**Density of states near the Fermi level and mean nearest-neighbour distance across a set of films with (0001) faces**

This table covers 17 films with (0001) faces. For each crystal it gives density of states near the Fermi level and mean nearest-neighbour distance. The values come from PBE calculations run in VASP 6.6.1.

| crystal | crystal structure | film | DOS within 0.2 eV of the Fermi level (states/eV per atom) | mean nearest-neighbour distance (Å) |
|---|---|---|---|---|
| Ag(0001) | hcp | 12.1 Å | 0.3 | 2.92 |
| Pt2Si3(0001) | P6_3/mmc | 18.1 Å | 0.3 | 2.46 |
| Al3Cu2(0001) | P-3m1 | 15.2 Å | 0.3 | 2.50 |
| Cu(0001) | – | 15 Å, Cu at the surface | 0.3 | 2.55 |
| Mg3Au(0001) | P6_3/mmc | 12.8 Å | 0.3 | 2.77 |
| Mg3Cd(0001) | P6_3/mmc | 5.1 Å | 0.4 | 3.10 |
| V2O3(0001) | R-3c | 7.2 Å | 0.6 | 1.88 |
| Tc(0001) | hcp | 8.8 Å | 0.7 | 2.59 |
| ReTc(0001) | – | 9 Å, Re at the surface | 0.8 | 2.62 |
| NiRe3(0001) | P6_3/mmc | 6.6 Å | 1.0 | 2.63 |
| TaNb3Mn2(0001) | – | 11 Å, Ta at the surface | 1.0 | 2.64 |
| Hf(0001) | hcp | 12.6 Å | 1.1 | 3.03 |
| Rh3W(0001) | P6_3/mmc | 8.8 Å | 1.2 | 2.60 |
| Fe2Ni(0001) | P-3m1 | 9.8 Å | 1.2 | 2.39 |
| FeCo2(0001) | CdI2 type | 18.5 Å | 1.2 | 2.49 |
| Ru(0001) | hcp | 10.7 Å | 1.2 | 2.61 |
| Zr(0001) | – | 8 Å, Zr at the surface | 1.4 | 2.99 |

No clear tendency links the mean nearest-neighbour distance to the density of states near the Fermi level in these data. Pt2Si3(0001) and FeCo2(0001) have nearly the same mean nearest-neighbour distance, 2.46 Å and 2.49 Å. Their density of states near the Fermi level differs clearly, with 0.3 states/eV per atom for Pt2Si3(0001) and 1.2 states/eV per atom for FeCo2(0001). Of all crystals in the table, Mg3Cd(0001) has the largest mean nearest-neighbour distance, with 3.10 Å. V2O3(0001) has the smallest, with 1.88 Å.